Computed defect formation energy and maximum gap near the Fermi level across cadmium vacancies in crystals that contain sulfur

For each of 12 cadmium vacancies in crystals that contain sulfur, the table gives the defect formation energy and maximum gap near the Fermi level as calculated with r2SCAN in the unnamed code.

| crystal | crystal structure | defect | defect formation energy (eV) | max. gap near the Fermi level (eV) |
|---|---|---|---|---|
| Zn3Cd4SeS6 | R3m | Cd vacancy (site 1 of 4), cell of 41 atoms | 4.3 | 1.3 |
| ZnCd3Te2S2 | Cmm2 | Cd vacancy (site 1 of 2), cell of 31 atoms | 2.7 | 0.7 |
| Zn4Cd2Te3S3 | Cm | Cd vacancy (next to 2 S and 2 Te), cell of 35 atoms | 2.1 | 1.1 |
| Cd5TeSe2S2 | I-4m2 | Cd vacancy (next to 4 S), cell of 29 atoms | 4.3 | 1.4 |
| Cd6TeSe2S3 | Cm | Cd vacancy (site 6 of 6), cell of 35 atoms | 3.9 | 1.3 |
| MgZnCd2S2O2 | Amm2 | Cd vacancy, cell of 31 atoms | 5.2 | 1.8 |
| Cd4Hg2Se5S | Cm | Cd vacancy (site 1 of 4), cell of 35 atoms | 3.5 | 0.7 |
| Cd5Se4S | Imm2 | Cd vacancy (next to 4 Se), cell of 29 atoms | 3.9 | 1.2 |
| Zn2Cd5Se6S | R3m | Cd vacancy (site 5 of 5), cell of 41 atoms | 3.7 | 1.0 |
| MgCd5S6 | P3m1 | Cd vacancy (site 5 of 5), cell of 47 atoms | 4.8 | 1.8 |
| Zn5Cd5Te8S2 | Cm | Cd vacancy (site 4 of 5), cell of 39 atoms | 2.5 | 0.7 |
| MgCdSeS | P3m1 | Cd vacancy, cell of 35 atoms | 3.9 | 2.0 |

As a tendency, a larger maximum gap near the Fermi level goes with a higher defect formation energy. For the Cd vacancy in Zn4Cd2Te3S3 and the Cd vacancy in Cd4Hg2Se5S the order is different: the Cd vacancy in Zn4Cd2Te3S3 has the larger maximum gap near the Fermi level (1.1 eV versus 0.7 eV), while its defect formation energy (2.1 eV) is lower than that of the Cd vacancy in Cd4Hg2Se5S (3.5 eV). The 3 crystals that contain magnesium have a mean maximum gap near the Fermi level of 1.9 eV, against 1.0 eV for the others.

Energies are given for neutral defects, taking the pure elements as the source and sink of atoms.